### Density of states near the Fermi level, work function and mean nearest-neighbour distance of films that contain aluminium

The table below lists the density of states near the Fermi level, work function and mean nearest-neighbour distance of 13 films that contain aluminium, calculated with PBE in Quantum ESPRESSO 7.5.

```
crystal	crystal structure	film	DOS within 0.2 eV of the Fermi level (states/eV per atom)	work function (eV)	mean nearest-neighbour distance (Å)
Zr3Al(111)	Cu3Au type	5.1 Å	2.0	4.0	2.931
TiAl2CoNi2(11-20)	P3m1	4.1 Å	0.9	4.6	2.398
NbAlRu2(110)	Heusler	6.6 Å	0.8	4.5	2.609
NbAl2Ni(100)	I-4m2	5.7 Å	0.8	4.2	2.610
TaAl(11-20)	R-3m	8.8 Å	0.7	3.8	2.772
Al2Ni(001)	Immm	8.0 Å	0.6	4.1	2.571
AlNi(110)	CsCl type	8.2 Å	0.5	4.8	2.457
TiAl2(010)	–	12 Å, Al at the surface	0.5	4.3	2.728
AlPt(110)	CsCl type	10.9 Å	0.4	4.8	2.606
Al3Cu(11-20)	R-3m	8.5 Å	0.3	4.0	2.594
Al3Cu2(10-10)	P-3m1	14.4 Å	0.3	4.6	2.475
Al2CuAg2(001)	–	9 Å, Ag at the surface	0.3	4.2	2.650
LiAl(110)	–	11 Å, Li at the surface	0.2	4.0	2.722
```

As a rule, though not without exceptions, crystals whose mean nearest-neighbour distance is larger have a smaller work function. Not all crystals follow this pattern. The mean nearest-neighbour distance is larger for TiAl2(010) (2.728 Å) than for Al3Cu(11-20) (2.594 Å), whereas the work function of TiAl2(010) (4.3 eV) is larger than that of Al3Cu(11-20) (4.0 eV).